### Calculated shear modulus, product of resistivity and mean free path and maximum zone-centre phonon frequency without LO shift of crystals that contain titanium

The following table contains shear modulus, product of resistivity and mean free path and maximum zone-centre phonon frequency without LO shift for 9 crystals that contain titanium. The values were calculated with VASP 6.6.1 at the PBEsol level.

| crystal | shear modulus (GPa) | resistivity × mean free path (×10⁻¹⁶ Ω m²) | max. phonon at Γ, no LO shift (cm⁻¹) |
|---|---|---|---|
| Ti2NbC2N (I4mm) | 209 | 8.7 | 659.15 |
| Zr2TiN3 (I4/mmm) | 166 | 7.5 | 614.63 |
| TiNb2N3 (I4/mmm) | 171 | 5.2 | 594.22 |
| Li2TiAl (Heusler) | 50 | 14.5 | 473.04 |
| TiVSi (P4/nmm) | 55 | 11.4 | 438.74 |
| TiCu4Ir (F-43m) | 73 | 11.2 | 405.27 |
| TiCu4Ru (F-43m) | 52 | 15.3 | 404.32 |
| ScTiSi (P4/nmm) | 52 | 16.8 | 327.13 |
| Ti2In (P6_3/mmc) | 54 | 10.4 | 275.24 |

The product of resistivity and mean free path is mostly smaller where the shear modulus is higher. An exception is formed by ScTiSi and Li2TiAl: the shear modulus of ScTiSi (52 GPa) is higher than that of Li2TiAl (50 GPa), yet its product of resistivity and mean free path (16.8 ×10⁻¹⁶ Ω m²) is larger than that of Li2TiAl (14.5 ×10⁻¹⁶ Ω m²).

The mean product of resistivity and mean free path amounts to 7.1 ×10⁻¹⁶ Ω m² among the 3 crystals that contain nitrogen and to 13.3 ×10⁻¹⁶ Ω m² among the rest. The largest product of resistivity and mean free path in the table is found for ScTiSi (16.8 ×10⁻¹⁶ Ω m²), the smallest for TiNb2N3 (5.2 ×10⁻¹⁶ Ω m²).